This table gives change in volume per atom, maximum gap near the Fermi level and distance to the site's neighbours for 9 germanium-doped crystals. They were computed in the unnamed plane-wave code at the r2SCAN level.

| crystal | crystal structure | defect | change in volume (%) | max. gap near the Fermi level (eV) | mean distance to neighbours (Å) |
|---|---|---|---|---|---|
| SiO2 | Ibam | Ge-doped, cell of 54 atoms | 0.83 | 6.18 | 1.72 |
| ZnGaNO | Pca2_1 | Ge-doped, cell of 32 atoms | 0.86 | 1.65 | 1.86 |
| SrCu2SiS4 | I-42m | Ge-doped, cell of 32 atoms | 0.87 | 1.42 | 2.21 |
| AlAgO2 | Pna2_1 | Ge-doped, cell of 32 atoms | 1.81 | 1.10 | 1.76 |
| Ga2AsP | Pm | Ge-doped, cell of 24 atoms | 0.14 | 1.08 | 2.42 |
| ZnGa2SiAs4 | I-42m | Ge-doped, cell of 40 atoms | 0.89 | 1.00 | 2.51 |
| Ga2InN3 | P3m1 | Ge-doped, cell of 36 atoms | -1.92 | 0.98 | 1.86 |
| BeSnAs2 | I-42d | Ge-doped, cell of 32 atoms | -1.35 | 0.88 | 2.48 |
| In2HgS4 | I4_1/amd | Ge-doped, cell of 28 atoms | -0.87 | 0.38 | 2.55 |

Across the table, the maximum gap near the Fermi level tends to be smaller in crystals whose distance to the site's neighbours is larger. Compare Ge-doped Ga2AsP and Ge-doped Ga2InN3: the distance to the site's neighbours is 2.42 Å for Ge-doped Ga2AsP and 1.86 Å for Ge-doped Ga2InN3, while the maximum gap near the Fermi level is 1.08 eV and 0.98 eV. So the crystal with the larger distance to the site's neighbours here has the larger maximum gap near the Fermi level. Splitting the table gives a mean maximum gap near the Fermi level of 2.98 eV for the 3 crystals that contain oxygen and 0.96 eV for all others. Of all entries, Ge-doped SiO2 has the largest maximum gap near the Fermi level (6.18 eV) and Ge-doped In2HgS4 the smallest (0.38 eV).